Table of band gaps for crystals of three elements

Using VASP 6.6.1 and RPBE, we calculated the band gaps for 10 crystals of three elements, and the table shows the results. The crystal structures were relaxed beforehand with PBEsol, a different method from the one used for these values. Mean atomic masses need no calculations of this kind, since the formula fixes them.

| crystal | structure | band gap (eV) | mean atomic mass (u) |
|---|---|---|---|
| NbCrSe2 | P-6m2 | 0.000 | 75.7 |
| Co3PtGe4 | Pm | 0.000 | 82.8 |
| Ta3NbO10 | Pm | 2.141 | 56.8 |
| Rb3CrF6 | I4/mmm | 2.229 | 42.2 |
| TaPtSi4 | Amm2 | 0.000 | 81.4 |
| TiWO5 | Pm | 0.000 | 44.5 |
| ScAlN2 | R-3m | 0.794 | 25.0 |
| YScO3 | R3 | 4.438 | 36.4 |
| SiGeO4 | Pmn2_1 | 2.884 | 27.5 |
| WGeO5 | Amm2 | 0.000 | 48.1 |

The mean atomic mass generally moves against the band gap. Crystals with a larger band gap mostly show a lower mean atomic mass, even if not all of them do. Not every crystal fits. Ta3NbO10 has a band gap of 2.141 eV and TiWO5 one of 0.000 eV, so the band gap of Ta3NbO10 is larger. Yet the mean atomic mass of Ta3NbO10 is higher: 56.8 u against 44.5 u.